### Crystals that contain chlorine: calculated maximum atomic spin moment and band gap

For 8 crystals that contain chlorine, the table gives the maximum atomic spin moment and band gap as we calculate them with PBE, using GPAW. Unlike the other columns, the mean atomic mass follows directly from the formula.

```
crystal	structure	mean atomic mass (u)	max. spin moment of an atom (μB)	band gap (eV)
Li2MnCl4	I4/mmm	30	4.275	2.404
Na2MnCl4	Pbam	35	4.360	2.071
K6MnCl8	Fm-3m	38	4.369	2.732
K2ReCl2F4	P4/mmm	46	2.858	0.000
RbVCl3	P6_3/mmc	49	2.497	0.450
Na2MoBr3Cl3	R3m	54	1.632	0.000
Na3VSb2Cl2	Fmm2	54	1.901	0.000
Cs2MoBr3Cl3	R3m	79	1.625	0.000
```

- For the remaining crystals the mean band gap is 0.090 eV, while for the 3 that contain manganese it is 2.402 eV.
- In most cases, a larger maximum atomic spin moment goes with a larger band gap.
- The tendency does not hold for Na2MnCl4 and Li2MnCl4. Although Na2MnCl4 has the larger maximum atomic spin moment of the two, 4.360 μB against 4.275 μB, its band gap of 2.071 eV is smaller than the 2.404 eV of Li2MnCl4.